Below are 10 crystals of space group P3m1 that contain selenium with their lattice parameter a and density. The values come from CHGNet 0.3.0 calculations run in the chgnet package. No calculation lies behind the mean atomic mass. It follows directly from the formula.

```
crystal      mean atomic mass (u)   a (Å)  density (g/cm³)
Mg2SeS                      39.91  4.1367            2.637
MgZnSeS                     50.18  4.0074            3.562
Zn4SeS3                     54.58  3.8947            4.312
Zn2SeS                      60.45  3.9462            4.584
MgZn5Te3Se3                 80.91  4.2119            4.945
Zn2BeTeSe2                  70.89  4.0141            5.091
ZnCdSe2                     83.93  4.1452            5.242
Cd2HgSeS2                   94.75  4.2604            5.692
Cd4HgSe5                   104.51  4.3771            5.759
Cd2Hg2SeS3                 100.14  4.2460            6.050
```

Crystals with a higher mean atomic mass tend to have a higher density as well. Compare MgZn5Te3Se3 with Zn2BeTeSe2. With 80.91 u against 70.89 u, MgZn5Te3Se3 has the higher mean atomic mass. Its density, however, is lower, at 4.945 g/cm³ against 5.091 g/cm³. The density follows from two numbers: the mean atomic mass and the volume per atom. Their ratio, in u per Å³, times 1.6605 gives the density in g/cm³.